This table gives the mean nearest-neighbour distance and surface energy of 12 films with (0001) faces. All values were calculated with r2SCAN using GPAW.

| crystal | crystal structure | film | mean nearest-neighbour distance (Å) | surface energy (J/m²) |
|---|---|---|---|---|
| Na3Bi(0001) | P6_3/mmc | 4.8 Å | 3.10 | 0.287 |
| Ge(0001) | hcp | 7.5 Å | 2.92 | 0.516 |
| Li(0001) | hcp | 5.0 Å | 2.96 | 0.518 |
| Te(0001) | P3_121 | 7.9 Å | 2.67 | 0.551 |
| GaAs(0001) | R-3m | 6.7 Å | 2.38 | 0.756 |
| AgAu2(0001) | CdI2 type | 14.1 Å | 2.90 | 0.756 |
| Al(0001) | P6_3/mmc | 7.1 Å | 2.81 | 0.870 |
| Ag(0001) | P6_3/mmc | 4.7 Å | 2.91 | 0.886 |
| HfC(0001) | P6_3/mmc | 4.6 Å | 2.16 | 1.688 |
| CrSi2(0001) | P6_222 | 6.3 Å | 2.40 | 1.983 |
| B6P(0001) | R-3m | 7.9 Å | 1.73 | 3.005 |
| WMo2(0001) | CdI2 type | 5.4 Å | 2.53 | 3.341 |

Crystals with a higher surface energy tend to have a smaller mean nearest-neighbour distance, although the trend is not without exceptions. This does not hold for Ag(0001) and Te(0001). Although the surface energy of Ag(0001) is higher (0.886 J/m² compared with 0.551 J/m²), its mean nearest-neighbour distance of 2.91 Å is larger than the 2.67 Å of Te(0001). Of the crystals in the table, Na3Bi(0001) has the largest mean nearest-neighbour distance (3.10 Å) and B6P(0001) the smallest (1.73 Å).